A survey of ionisation energy, band gap and electron affinity in films with (11-20) faces

Here we compare 11 films with (11-20) faces in terms of their ionisation energy, band gap and electron affinity. The values were computed with PBEsol+D3(BJ), using SIESTA. These calculations start from structures previously relaxed with PBEsol.

| crystal | crystal structure | film | ionisation energy (eV) | band gap (eV) | electron affinity (eV) |
|---|---|---|---|---|---|
| AlP(11-20) | wurtzite | 13.5 Å | 5.55 | 1.66 | 3.89 |
| In5Sb3AsP(11-20) | R3m | 4.5 Å | 4.93 | 1.40 | 3.53 |
| NaAlO2(11-20) | R-3m | 8.6 Å | 4.91 | 3.17 | 1.74 |
| KSr2AsI2(11-20) | P-6m2 | 9.0 Å | 2.74 | 0.91 | 1.83 |
| InGaZnO4(11-20) | R3m | 8.3 Å | 6.13 | 1.49 | 4.64 |
| Ga2AsP(11-20) | R3m | 7.8 Å | 5.06 | 1.07 | 4.00 |
| MgZnCd3Te5(11-20) | R3m | 6.8 Å | 5.28 | 1.89 | 3.39 |
| ZnCdTe2(11-20) | R3m | 4.4 Å | 5.44 | 2.49 | 2.95 |
| K4ZnAs2(11-20) | R-3m | 11.4 Å | 2.27 | 0.61 | 1.66 |
| Zn4HgS5(11-20) | R3m | 7.7 Å | 6.02 | 2.15 | 3.87 |
| In5As2P3(11-20) | R3m | 6.3 Å | 5.06 | 0.50 | 4.56 |

The ionisation energy is highest for InGaZnO4(11-20) (6.13 eV) and lowest for K4ZnAs2(11-20) (2.27 eV). The electron affinity and the ionisation energy broadly go together: where the electron affinity is larger, the ionisation energy is usually higher as well. The tendency breaks down for In5As2P3(11-20) and Zn4HgS5(11-20): In5As2P3(11-20) has the larger electron affinity of the two (4.56 eV against 3.87 eV), yet its ionisation energy (5.06 eV) is lower than that of Zn4HgS5(11-20) (6.02 eV). A useful split is between the 5 crystals that contain arsenic and the others. The mean ionisation energy is 4.01 eV for the former and 5.55 eV for the latter.